Calculated maximum zone-centre phonon frequency without LO shift, elastic constant C11, formation energy and longitudinal speed of sound of crystals of space group R3m

We calculated the maximum zone-centre phonon frequency without LO shift, elastic constant C11, formation energy and longitudinal speed of sound for 17 crystals of space group R3m with SevenNet-l3i5 in SevenNet, and the results are listed below.

| crystal | max. phonon at Γ, no LO shift (cm⁻¹) | C11 (GPa) | formation energy (eV/atom) | longitudinal speed of sound (km/s) |
|---|---|---|---|---|
| Al2CO | 771.88 | 260.6 | -1.149 | 8.92 |
| ScZnAlO4 | 675.72 | 266.0 | -2.738 | 7.86 |
| Mg3AlGaO6 | 671.31 | 217.1 | -2.464 | 7.70 |
| Zn3Ga2O6 | 609.40 | 217.7 | -1.595 | 6.18 |
| TaVSiC | 603.51 | 246.2 | -0.532 | 5.54 |
| ZrVC | 602.90 | 289.1 | -0.485 | 5.92 |
| Y2Sc2InN5 | 589.94 | 324.3 | -1.388 | 7.39 |
| NbWSiC | 572.54 | 243.0 | -0.275 | 5.31 |
| Hf4CrCN4 | 565.80 | 368.5 | -1.324 | 5.19 |
| HgSiSnO | 546.78 | 66.5 | -0.121 | 3.34 |
| MgZnO2 | 526.03 | 199.1 | -2.024 | 6.59 |
| Al2Cu2Pt | 422.73 | 218.6 | -0.320 | 4.91 |
| Si3Ge7 | 417.45 | 120.9 | 0.011 | 5.18 |
| Al2CoCu2 | 414.89 | 242.6 | -0.106 | 6.25 |
| Al3InSb3As | 305.25 | 70.2 | -0.194 | 3.98 |
| MgCd3Se2S2 | 293.32 | 73.5 | -0.802 | 3.94 |
| Tl3BiSe3 | 173.47 | 17.6 | -0.365 | 1.41 |

The highest maximum zone-centre phonon frequency without LO shift belongs to Al2CO (771.88 cm⁻¹), and the lowest to Tl3BiSe3 (173.47 cm⁻¹). As a general tendency, the maximum zone-centre phonon frequency without LO shift is higher where the longitudinal speed of sound is higher. Al2CoCu2 and Hf4CrCN4 go against this. With 6.25 km/s, Al2CoCu2 has the higher longitudinal speed of sound (for Hf4CrCN4 it is 5.19 km/s), but the maximum zone-centre phonon frequency without LO shift of Al2CoCu2, 414.89 cm⁻¹, is lower than that of Hf4CrCN4, 565.80 cm⁻¹. The 6 crystals that contain oxygen have a mean maximum zone-centre phonon frequency without LO shift of 633.52 cm⁻¹. For the others, the mean is 451.07 cm⁻¹. Keep in mind that calculations like these don't tell us whether all of these crystals can actually be made. Some of them exist only on paper.